Density of states near the Fermi level and surface energy across a set of films with (0001) faces

The table lists 9 films with (0001) faces together with their density of states near the Fermi level and surface energy, as calculated with PBEsol in Quantum ESPRESSO 7.5.

| crystal | crystal structure | film | DOS within 0.2 eV of the Fermi level (states/eV per atom) | surface energy (J/m²) |
|---|---|---|---|---|
| Cd(0001) | hcp | 5.6 Å | 0.32 | 0.4 |
| In(0001) | P6_3/mmc | 5.4 Å | 0.66 | 0.4 |
| Ti(0001) | P6/mmm | 6.5 Å | 1.30 | 2.1 |
| TiTa2(0001) | P-3m1 | 11.3 Å | 1.55 | 2.9 |
| TaCo3(0001) | R-3m | 16.4 Å | 0.95 | 3.0 |
| TaSiGe(0001) | P3_212 | 11.1 Å | 0.68 | 2.3 |
| Ni3S2(0001) | R32 | 7.0 Å | 1.08 | 1.5 |
| Mg3Au(0001) | P6_3/mmc | 4.2 Å | 0.42 | 0.9 |
| Ti3S4(0001) | P6_3/m | 8.4 Å | 0.76 | 1.1 |

At the top end of the density of states near the Fermi level column is TiTa2(0001) (1.55 states/eV per atom), and at the bottom end is Cd(0001) (0.32 states/eV per atom). As a rough rule here, the higher the surface energy, the higher the density of states near the Fermi level. TaCo3(0001) and Ti(0001) go against this. The surface energy of TaCo3(0001) is higher (3.0 J/m² versus 2.1 J/m²), but its density of states near the Fermi level, 0.95 states/eV per atom, is lower than the 1.30 states/eV per atom of Ti(0001). A further exception is TaSiGe(0001) compared with Ni3S2(0001). Although the surface energy of TaSiGe(0001) is higher (2.3 J/m² versus 1.5 J/m²), its density of states near the Fermi level is lower (0.68 states/eV per atom versus 1.08 states/eV per atom). The 3 crystals that contain titanium have a mean density of states near the Fermi level of 1.20 states/eV per atom, compared with 0.69 states/eV per atom for the rest.